Notes on minimum direct gaps in crystals that contain germanium

Table of minimum direct gaps, calculated with SCAN in VASP, covering 7 crystals that contain germanium. Before these runs the structures were relaxed with a different method, PBEsol. The mean atomic mass is not a calculated result but follows from the formula.

| crystal | structure | minimum direct gap (eV) | mean atomic mass (u) |
|---|---|---|---|
| GeO2 | Pbcn | 2.5 | 34.88 |
| Mg2Ge | antifluorite | 1.5 | 40.41 |
| SiGeSn2O8 | Pm | 2.1 | 38.84 |
| SiGeSnS6 | P2 | 1.4 | 45.75 |
| SiGe | Ama2 | 0.6 | 50.36 |
| GeSnO4 | Pnc2 | 2.0 | 42.56 |
| Ge2SnN4 | Cc | 1.3 | 45.71 |

On the whole, crystals with a larger minimum direct gap have a lower mean atomic mass, though not without exception. Against the trend, SiGeSnS6 has a mean atomic mass of 45.75 u, higher than the 45.71 u of Ge2SnN4, even though its minimum direct gap of 1.4 eV is larger than the 1.3 eV of Ge2SnN4. Split by whether they contain oxygen: 3 crystals do, with a mean minimum direct gap of 2.2 eV, and the rest average 1.2 eV.